Reading a table of crystals that contain oxygen: volume per atom and band gap

The volume per atom and band gap of 7 crystals that contain oxygen appear in the table that follows. They come from calculations with PW91, carried out in SIESTA.

```
crystal     structure  volume per atom (Å³)  band gap (eV)
VAlO4            Cmmm                   9.6           0.20
BaTiO3            R3m                  13.4           2.47
KScNb2O6       P4/mmm                  12.8           0.00
KScHf2O6         Pmm2                  14.4           3.62
Hf3GeO8          Pmmm                  12.2           1.16
GaPO4             I-4                  14.9           4.47
Mg2Zn2HgO5        R3m                  13.4           0.16
```

Crystals with a larger volume per atom tend, on the whole, to have a larger band gap as well. This does not hold for every pair. Although the volume per atom of KScNb2O6 (12.8 Å³) is larger than that of VAlO4 (9.6 Å³), the band gap of KScNb2O6 is smaller: 0.00 eV against 0.20 eV. A further case runs against the trend. For Mg2Zn2HgO5 the volume per atom is 13.4 Å³ and for Hf3GeO8 it is 12.2 Å³, so Mg2Zn2HgO5 has the larger volume per atom. Even so, the band gap of Mg2Zn2HgO5, 0.16 eV, is smaller than the 1.16 eV of Hf3GeO8.

Volumes calculated with PW91 tend to be slightly too large, and the densities correspondingly slightly too small.